Here we compare 11 point defects in crystals that contain oxygen. For each, the table gives the maximum atomic spin moment and distance to the site's neighbours. These were calculated with r2SCAN, using the unnamed plane-wave code.

```
crystal,crystal structure,defect,max. spin moment of an atom (μB),mean distance to neighbours (Å)
CaAl2O4,P2_1/m,"Bi-doped, cell of 28 atoms",0.2,2.6005
Sr2GeO4,Ama2,"Y-doped, cell of 28 atoms",0.2,2.2044
BaCu2O2,I4_1/amd,"P-doped, cell of 30 atoms",0.2,2.1029
K3NbO8,I-42m,16.7% Ca,0.3,2.7619
CsPH2O4,P2_1/m,"Ge-doped, cell of 32 atoms",0.3,1.7484
MgCdSiSnO6,R3,"Au-doped, cell of 40 atoms",0.5,2.3173
Mg2ZnO3,P-3m1,16.7% N,0.5,2.0882
GeO2,P4_2/mnm,"N-doped, cell of 24 atoms",0.7,1.9186
LaAlO3,R-3c,"Ni-doped, cell of 70 atoms",1.0,1.9413
VO2,rutile,25% F,1.3,2.0905
LiLa2FeO6,R-3,"Sr-doped, cell of 40 atoms",2.4,2.6790
```

The maximum atomic spin moment and the distance to the site's neighbours show no clear relation in this table.